Calculated band gaps for crystals that contain chlorine

This table holds band gaps for 9 crystals that contain chlorine. The values come from HSEsol calculations run in VASP. The geometries were taken from an earlier relaxation with PBE. The mean atomic mass is not a result of the calculations. It follows directly from the formula.

```
crystal      structure  band gap (eV)  mean atomic mass (u)
FeH4Cl2O2         C2/m           3.79                 18.09
Li6MnCl8         Fm-3m           5.38                 25.35
Li6CdCl8         Fm-3m           5.52                 29.18
Na4Br3Cl         Pm-3m           5.36                 45.89
Rb4Br3Cl         Pm-3m           5.38                 77.13
Cs2Fe2I3Cl3         Cm           2.99                 86.46
SrHgPCl           Pmm2           0.89                 88.66
Hg2AsCl           P3m1           0.00                127.89
Tl2BrCl           P4mm           2.66                131.03
```

In most pairs, the crystal with the larger band gap has the lower mean atomic mass. Compare Rb4Br3Cl with FeH4Cl2O2. With 5.38 eV, Rb4Br3Cl has a larger band gap than FeH4Cl2O2 (3.79 eV), and still its mean atomic mass of 77.13 u is higher than that of FeH4Cl2O2, which is 18.09 u. Of all entries, Li6CdCl8 has the largest band gap (5.52 eV) and Hg2AsCl the smallest band gap (0.00 eV).